Here you will find 12 crystals of space group P-4m2, each with its mean nearest-neighbour distance, minimum optical phonon frequency, formation energy and elastic constant C13 as calculated in UPET at the PET-OMAD-S level.

```
crystal     mean nearest-neighbour distance (Å)  min. optical phonon at Γ (cm⁻¹)  formation energy (eV/atom)  C13 (GPa)
TaSi5Ge6                                  2.407                            16.46                       0.234         64
Ge6SnPb5                                  2.719                            10.85                       0.232         36
AlGa2Sb4As                                2.682                            20.53                       0.043         41
GaIn3As2N2                                2.271                            27.54                       0.036         72
Ga3InSb4                                  2.673                            39.15                      −0.103         36
Pt2PbTeS2                                 2.452                            10.42                      −0.257         43
Na2LiInP2                                 2.708                            94.34                      −0.483         20
Ti2ZnCuSi4                                2.524                           133.80                      −0.503         79
MgCdTe2                                   2.793                            37.94                      −0.599         33
La2Pd3Pt3                                 2.926                            28.83                      −0.690        105
Ti2Pt2SiGe                                2.537                           104.96                      −0.941        135
Mg2SeS                                    2.486                            87.63                      −1.309         45
```

A higher formation energy tends to come with a lower minimum optical phonon frequency in this table. AlGa2Sb4As does not fit this tendency. Its formation energy is higher than that of Pt2PbTeS2 (0.043 eV/atom against −0.257 eV/atom), yet its minimum optical phonon frequency is higher (20.53 cm⁻¹ against 10.42 cm⁻¹). On average, the minimum optical phonon frequency comes to 85.07 cm⁻¹ for the 3 crystals that contain silicon and to 39.69 cm⁻¹ for the remaining ones. Calculations of this kind do not show whether all of these crystals can actually be made, and some of them exist only on paper.